The table gives calculated values for 16 crystals with the fcc structure. It shows the lattice parameter a and density. We used PBE in VASP for all of them.

| crystal | a (Å) | density (g/cm³) |
|---|---|---|
| Re | 3.91 | 20.63 |
| Ru | 3.81 | 12.14 |
| Pd | 3.94 | 11.56 |
| Tl | 5.01 | 10.82 |
| Mo | 4.00 | 9.92 |
| Ce | 4.72 | 8.87 |
| Te | 4.83 | 7.52 |
| Cr | 3.62 | 7.29 |
| Sn | 4.79 | 7.04 |
| As | 4.26 | 6.44 |
| La | 5.29 | 6.24 |
| Ge | 4.28 | 6.16 |
| I | 5.20 | 6.00 |
| F | 3.42 | 3.14 |
| N | 3.12 | 3.06 |
| C | 3.08 | 2.72 |

In this table, the lattice parameter a and the density do not seem to be related.